This entry collects net spin moment per atom and work function of 12 films that contain magnesium. We calculated everything with PBEsol, using VASP 6.6.1.

| crystal | crystal structure | film | net moment per atom (μB) | work function (eV) |
|---|---|---|---|---|
| MgZn2CuO4(010) | – | 11 Å, Cu at the surface | 0.08 | 6.04 |
| Mg5Ni2O7(110) | – | 10 Å, Ni at the surface | 0.29 | 5.65 |
| Mg3Ni2O5(110) | – | 7 Å, Ni at the surface | 0.40 | 5.62 |
| Mg3CoO4(110) | – | 12 Å, Co at the surface | 0.38 | 4.85 |
| MgMn2GaGe2(100) | – | 8 Å, Ga at the surface | 0.83 | 4.56 |
| MgMn2InGe2(100) | – | 8 Å, In at the surface | 0.82 | 4.52 |
| MgFeRh2(110) | – | 8 Å, Mg at the surface | 1.11 | 4.20 |
| MgMnS2(001) | – | 10 Å, Mn at the surface | 1.22 | 4.20 |
| MgCo3O4(100) | C2/m | 9.5 Å | 1.12 | 4.14 |
| MgMn2CdGe2(001) | – | 13 Å, Cd at the surface | 0.66 | 4.12 |
| MgMnGe(001) | P4/nmm | 19.3 Å | 0.64 | 3.57 |
| EuMg2Bi2(0001) | P-3m1 | 15.3 Å | 1.40 | 3.14 |

The net spin moment per atom runs from 0.08 μB for MgZn2CuO4(010) up to 1.40 μB for EuMg2Bi2(0001). On the whole, crystals with a larger work function have a smaller net spin moment per atom, though not every pair follows this. MgFeRh2(110) and MgMnGe(001) don't fit this. The work function of MgFeRh2(110) is larger (4.20 eV vs. 3.57 eV), but its net spin moment per atom of 1.11 μB is larger than the 0.64 μB of MgMnGe(001). Mean net spin moment per atom: 0.45 μB for the 5 crystals that contain oxygen, 0.95 μB for all others.